This table collects the net spin moment per atom and density of states near the Fermi level of 11 films with (10-10) faces. Each value was calculated in VASP 6.6.1 with PBE. The crystal structures used in these calculations had previously been relaxed with PBEsol.

```json
[
  {"crystal": "TaCrC2(10-10)", "crystal structure": "R-3m", "film": "5.3 Å", "net moment per atom (μB)": 0.06, "DOS within 0.2 eV of the Fermi level (states/eV per atom)": 0.50},
  {"crystal": "CrPdSbAs(10-10)", "crystal structure": "–", "film": "7 Å, As at the surface", "net moment per atom (μB)": 0.69, "DOS within 0.2 eV of the Fermi level (states/eV per atom)": 0.54},
  {"crystal": "CrPdSbP(10-10)", "crystal structure": "–", "film": "7 Å, P at the surface", "net moment per atom (μB)": 0.64, "DOS within 0.2 eV of the Fermi level (states/eV per atom)": 0.57},
  {"crystal": "CrPdSiSb(10-10)", "crystal structure": "–", "film": "7 Å, Si at the surface", "net moment per atom (μB)": 0.78, "DOS within 0.2 eV of the Fermi level (states/eV per atom)": 0.62},
  {"crystal": "Ta4V2C3(10-10)", "crystal structure": "–", "film": "8 Å, V at the surface", "net moment per atom (μB)": 0.32, "DOS within 0.2 eV of the Fermi level (states/eV per atom)": 0.70},
  {"crystal": "CoSn(10-10)", "crystal structure": "P6/mmm", "film": "10.5 Å", "net moment per atom (μB)": 0.07, "DOS within 0.2 eV of the Fermi level (states/eV per atom)": 0.83},
  {"crystal": "Co(10-10)", "crystal structure": "hcp", "film": "12.8 Å", "net moment per atom (μB)": 1.64, "DOS within 0.2 eV of the Fermi level (states/eV per atom)": 0.89},
  {"crystal": "AlCo(10-10)", "crystal structure": "R-3m", "film": "6.2 Å", "net moment per atom (μB)": 0.34, "DOS within 0.2 eV of the Fermi level (states/eV per atom)": 0.96},
  {"crystal": "FeCo(10-10)", "crystal structure": "R-3m", "film": "5.7 Å", "net moment per atom (μB)": 2.21, "DOS within 0.2 eV of the Fermi level (states/eV per atom)": 1.07},
  {"crystal": "FeSe(10-10)", "crystal structure": "–", "film": "10 Å, Se at the surface", "net moment per atom (μB)": 0.99, "DOS within 0.2 eV of the Fermi level (states/eV per atom)": 1.07},
  {"crystal": "FeNi(10-10)", "crystal structure": "R-3m", "film": "5.7 Å", "net moment per atom (μB)": 1.74, "DOS within 0.2 eV of the Fermi level (states/eV per atom)": 1.13}
]
```

A crystal with a larger net spin moment per atom usually also has a higher density of states near the Fermi level, with some exceptions. One counterexample is CrPdSbAs(10-10), whose net spin moment per atom of 0.69 μB is larger than that of CoSn(10-10) (0.07 μB). Its density of states near the Fermi level of 0.54 states/eV per atom is nevertheless lower than the 0.83 states/eV per atom found for CoSn(10-10). The mean net spin moment per atom is 1.65 μB among the 3 crystals that contain iron and 0.57 μB among the others.